The values below were calculated, not measured. They cover mean nearest-neighbour distance, elastic constant C13, Debye temperature and density for 14 crystals of space group P4/mmm and were obtained with PBEsol in GPAW.

```
crystal    mean nearest-neighbour distance (Å)  C13 (GPa)  elastic Debye temperature (K)  density (g/cm³)
CaPbBi2                                  3.431       42.9                          119.0              9.4
BaPbBi2                                  3.565       34.6                          145.4              9.7
HgCdTe2                                  2.989       34.1                          179.4              8.8
LiLaAg2                                  3.079       39.7                          194.3              6.7
KNaCl2                                   2.980        7.8                          265.3              2.1
TaCuIr2                                  2.682      240.6                          365.8             18.4
Cu2RuMo                                  2.556      183.9                          385.9             10.4
FeCu                                     2.455      168.6                          403.3              8.7
GaCuS2                                   2.463       75.0                          411.8              5.3
HfTiB2                                   2.328       57.5                          468.6              8.1
La2ScAlO6                                2.072      100.3                          623.3              6.2
ZrTiN2                                   2.198      116.3                          785.7              6.5
TiNbCN                                   2.167      125.7                          826.6              6.8
Al5InN6                                  2.002      153.2                          932.4              5.0
```

In Debye temperature, the table spanned 119.0 K (CaPbBi2) to 932.4 K (Al5InN6). A tendency showed between Debye temperature and mean nearest-neighbour distance: as one rose, the other mostly fell.

BaPbBi2 and CaPbBi2 did not fit the tendency. BaPbBi2 had the higher Debye temperature, 145.4 K against 119.0 K, and still the larger mean nearest-neighbour distance, 3.565 Å against 3.431 Å. Of the crystals listed, 3 contain nitrogen. Their mean Debye temperature was 848.2 K, that of the others 323.8 K.